# Results for films that contain aluminium: mean nearest-neighbour distance, density of states near the Fermi level and work function

Using VASP at the PBEsol level, I obtained the mean nearest-neighbour distance, density of states near the Fermi level and work function of 12 films that contain aluminium, as listed below.

| crystal | crystal structure | film | mean nearest-neighbour distance (Å) | DOS within 0.2 eV of the Fermi level (states/eV per atom) | work function (eV) |
|---|---|---|---|---|---|
| Al3In2(110) | – | 7 Å, In at the surface | 2.814 | 0.5 | 4.0 |
| Al4Cd(10-11) | R-3m | 10.0 Å | 2.751 | 0.4 | 4.1 |
| TiAl2(100) | Cmmm | 7.8 Å | 2.733 | 0.8 | 4.3 |
| Al3Ag(001) | C2/m | 9.6 Å | 2.719 | 0.4 | 4.1 |
| Al4Cu(001) | Immm | 21.1 Å | 2.698 | 0.4 | 4.0 |
| Al4Ag3(11-20) | R3m | 7.3 Å | 2.690 | 0.4 | 4.2 |
| AlIn2As3(001) | – | 8 Å, In at the surface | 2.628 | 0.4 | 4.4 |
| Al3Ni(010) | C2/m | 8.3 Å | 2.530 | 0.4 | 4.3 |
| Al3Cu2(101) | I4/mmm | 8.2 Å | 2.518 | 0.4 | 4.4 |
| Al4CoPtRu2(110) | P4/mmm | 6.3 Å | 2.509 | 0.8 | 4.9 |
| Al2NiRu(110) | P4/mmm | 6.3 Å | 2.491 | 0.5 | 4.9 |
| Al3CoNi2(100) | Cmmm | 4.0 Å | 2.449 | 0.8 | 4.8 |

Crystals with a larger work function mostly have a smaller mean nearest-neighbour distance. I note an exception in Al4Cd(10-11) and Al4Cu(001): Al4Cd(10-11) has the larger work function (4.1 eV, against 4.0 eV for Al4Cu(001)), while its mean nearest-neighbour distance of 2.751 Å is larger than the 2.698 Å of Al4Cu(001). In this table Al3In2(110) has the largest mean nearest-neighbour distance, 2.814 Å, and Al3CoNi2(100) the smallest, 2.449 Å.